This section collects the electron affinity, minimum direct gap and ionisation energy of 9 films with (11-20) faces. Every value was obtained from vdW-DF2 calculations carried out in SIESTA. Structural relaxation had been carried out with PBE before the properties were calculated.

```
crystal          crystal structure    film  electron affinity (eV)  minimum direct gap (eV)  ionisation energy (eV)
K2HCl(11-20)                  R-3m   6.4 Å                    0.92                    3.040                     4.0
Ga2SbAs(11-20)                P3m1   6.3 Å                    4.57                    0.945                     5.1
MgSnN2(11-20)                 P3m1   5.2 Å                    5.00                    0.246                     5.2
Al5As3P2(11-20)                R3m   6.0 Å                    4.86                    0.597                     5.4
Ga2PN(11-20)                  P3m1   5.3 Å                    4.74                    1.080                     5.6
B2PN(11-20)                    R3m   5.8 Å                    4.31                    1.372                     5.7
Na3ICl2(11-20)               P-3m1   8.5 Å                    2.49                    3.208                     5.7
KCaCO3F(11-20)               P-6m2  12.9 Å                    2.04                    3.880                     5.9
LiNbO3(11-20)                  R3c  10.4 Å                    3.96                    3.043                     7.0
```

The two ends of the range in electron affinity are marked by MgSnN2(11-20), with 5.00 eV, and by K2HCl(11-20), with 0.92 eV. Sorting the crystals by electron affinity reveals a general tendency for the minimum direct gap to be smaller where the electron affinity is larger. A counterexample is provided by Na3ICl2(11-20), whose electron affinity of 2.49 eV is larger than the 0.92 eV of K2HCl(11-20), while its minimum direct gap of 3.208 eV is larger than that of K2HCl(11-20), which is 3.040 eV.